The table lists the work function and density of states near the Fermi level of 8 films that contain titanium, which we calculate with PBE in GPAW with local orbitals.

| crystal | crystal structure | film | work function (eV) | DOS within 0.2 eV of the Fermi level (states/eV per atom) |
|---|---|---|---|---|
| TiTaSi4(010) | Amm2 | 3.6 Å | 4.632 | 0.97 |
| TiVC2(10-10) | R-3m | 4.3 Å | 4.262 | 0.63 |
| TiSnAs2Te2(100) | Imm2 | 5.5 Å | 4.600 | 0.59 |
| TiMoP2(010) | Imm2 | 9.9 Å | 4.587 | 0.52 |
| TiWO4(100) | I-4m2 | 3.9 Å | 4.228 | 0.51 |
| TiMoSi4(110) | F222 | 8.2 Å | 4.241 | 0.51 |
| Zr2TiN3(110) | I4/mmm | 9.0 Å | 2.367 | 0.45 |
| TiTaNbC3(010) | Imm2 | 4.4 Å | 3.549 | 0.44 |

Crystals with a higher density of states near the Fermi level tend to have a larger work function as well, although the trend is not strict. The tendency does not hold for TiVC2(10-10) and TiSnAs2Te2(100). With a density of states near the Fermi level of 0.63 states/eV per atom, TiVC2(10-10) exceeds TiSnAs2Te2(100) (0.59 states/eV per atom) in this respect, but its work function of 4.262 eV is smaller than that of TiSnAs2Te2(100), which is 4.600 eV. With 0.97 states/eV per atom, TiTaSi4(010) tops the table in density of states near the Fermi level, and TiTaNbC3(010) comes last with 0.44 states/eV per atom.